Formation energy and reflectance at 589 nm of crystals of space group Amm2

Here are 6 crystals of space group Amm2 with their formation energy and reflectance at 589 nm. Every value comes from a rev-vdW-DF2 calculation in VASP 6.6.1.

| crystal | formation energy (eV/atom) | reflectance at 589 nm (%) |
|---|---|---|
| NbAlF8 | −3.270 | 5.5 |
| NbInF8 | −2.885 | 7.6 |
| ScNbF8 | −3.471 | 8.1 |
| Al2PN | −0.537 | 29.1 |
| Ga2PN | 0.026 | 31.4 |
| B2PN | −0.292 | 34.3 |

The highest formation energy belongs to Ga2PN, at 0.026 eV/atom, and the lowest formation energy to ScNbF8, at −3.471 eV/atom. Crystals with a higher formation energy tend to have a higher reflectance at 589 nm as well, though not in every case. Compare NbAlF8 and ScNbF8. The formation energy of NbAlF8 is higher (−3.270 eV/atom against −3.471 eV/atom), but its reflectance at 589 nm is lower (5.5 % against 8.1 %). The 3 crystals that contain niobium have a mean formation energy of −3.209 eV/atom. For the others it is −0.268 eV/atom.